# Values of work function and density of states near the Fermi level for films with (100) faces

The table lists the work function and density of states near the Fermi level of 18 films with (100) faces, calculated with r2SCAN+SOC in the unnamed code. The crystal structures had been relaxed beforehand with PBEsol.

```
crystal          crystal structure                    film  work function (eV)  DOS within 0.2 eV of the Fermi level (states/eV per atom)
Pt4SiGe(100)                  C2/m                  13.3 Å                5.02                                                       0.26
TlCu2Se2(100)               I4/mmm                   3.8 Å                5.03                                                       0.26
Ga2Pd4BiSb(100)                  –  7 Å, Bi at the surface                4.34                                                       0.41
W3Si5Ge(100)                  Fmm2                   4.6 Å                4.58                                                       0.66
Zr3Hf2N5(100)                 C2/m                  13.9 Å                3.94                                                       0.29
ZrTiSi2(100)                Pmn2_1                   5.5 Å                3.87                                                       0.46
Nb4CN2(100)                  I-4m2                   8.8 Å                3.24                                                       0.49
CuAg2Sn(100)                P2_1/m                  14.6 Å                4.38                                                       0.27
TiPt4Si2Ge(100)                  –  7 Å, Ti at the surface                4.33                                                       0.38
ZrTaCu(100)                   I4mm                   5.8 Å                4.10                                                       1.01
TaMo2(100)                    Fmmm                   7.9 Å                3.92                                                       1.06
ZrHfCu(100)                   I4mm                   6.3 Å                3.82                                                       1.10
Pt2SiGe(100)                     –  7 Å, Ge at the surface                4.90                                                       0.39
TiW(100)                      Cmmm                   6.3 Å                3.82                                                       1.51
YRu2P2(100)                 I4/mmm                   8.0 Å                4.23                                                       0.53
ZrTiN(100)                    Cmmm                   6.9 Å                3.62                                                       0.58
InSb(100)                    I-4m2                  14.5 Å                4.35                                                       0.44
SrRu2As2(100)               I4/mmm                   6.2 Å                3.92                                                       0.51
```

The work function hardly separates ZrTiSi2(100) from TiW(100), at 3.87 eV and 3.82 eV, while the density of states near the Fermi level does, at 0.46 states/eV per atom and 1.51 states/eV per atom. Where the work function is larger, the density of states near the Fermi level is mostly lower. A counterexample is W3Si5Ge(100), whose work function of 4.58 eV is larger than the 3.94 eV of Zr3Hf2N5(100), while its density of states near the Fermi level, 0.66 states/eV per atom, is higher than the 0.29 states/eV per atom found for Zr3Hf2N5(100). TaMo2(100) likewise departs from the trend. With a larger work function than Nb4CN2(100) (3.92 eV against 3.24 eV), it has a density of states near the Fermi level that is higher, 1.06 states/eV per atom against 0.49 states/eV per atom.